Computed formation energy and volume per atom for crystals of three elements

Let me start with what is in the table: 15 crystals of three elements and their formation energy and volume per atom, each value from a UPET calculation with PET-MAD-S 1.6.

```
crystal            formation energy (eV/atom)  volume per atom (Å³)
Si3Pb3N8 (C2)                           0.019                13.047
MgHgSe2 (P3m1)                         −0.851                28.076
ThRh2Si2 (I4/mmm)                      −1.164                16.892
LiSbTe2 (R3m)                          −0.385                35.929
Na4BrF3 (Pm-3m)                        −2.478                16.782
ScRh3B (Pm-3m)                         −0.804                13.738
Ga2SbAs (Ima2)                         −0.313                25.811
LiSbS2 (I4_1/amd)                      −0.770                20.249
SrCuSb (P6_3/mmc)                      −0.842                26.081
ZrRuSi (Ima2)                          −1.011                15.794
TiNb2Mo3 (P4/mmm)                      −0.090                16.594
CuAgSn2 (Pmm2)                          0.226                21.232
SrMg2Pb (P4/mmm)                       −0.103                30.270
TlAgTe2 (I-4m2)                        −0.064                29.458
Na2BrF (Pmmn)                          −2.322                19.293
```

Of all the crystals here, CuAgSn2 gives the highest formation energy, 0.226 eV/atom, and Na4BrF3 the lowest formation energy, −2.478 eV/atom. Knowing the formation energy of one of these crystals wouldn't let us guess its volume per atom with any confidence.